Below you will find 7 crystals that contain indium. Their longitudinal speed of sound, elastic constant C12 and Young's modulus were computed with optB88-vdW in VASP 6.6.1.

| crystal | structure | longitudinal speed of sound (km/s) | C12 (GPa) | Young's modulus (GPa) |
|---|---|---|---|---|
| InN | rock salt | 5.9 | 112.0 | 244.27 |
| Ta3In | P4/mmm | 4.2 | 140.7 | 185.72 |
| InMo3 | P4/mmm | 5.1 | 151.7 | 177.42 |
| InP | zinc blende | 4.7 | 46.8 | 77.55 |
| Ga2InSbAs2 | P3m1 | 4.1 | 32.8 | 70.90 |
| YIn3 | Cu3Au type | 3.5 | 40.5 | 62.92 |
| InSb | zinc blende | 3.4 | 29.5 | 47.57 |

Among these crystals, InN has the highest longitudinal speed of sound (5.9 km/s) and InSb the lowest (3.4 km/s). On the whole, a higher longitudinal speed of sound goes with a higher Young's modulus in this table. Expect some exceptions. Not every pair follows this. For InMo3 the longitudinal speed of sound is 5.1 km/s and the Young's modulus is 177.42 GPa. For Ta3In they are 4.2 km/s and 185.72 GPa. So the higher longitudinal speed of sound here comes with the lower Young's modulus.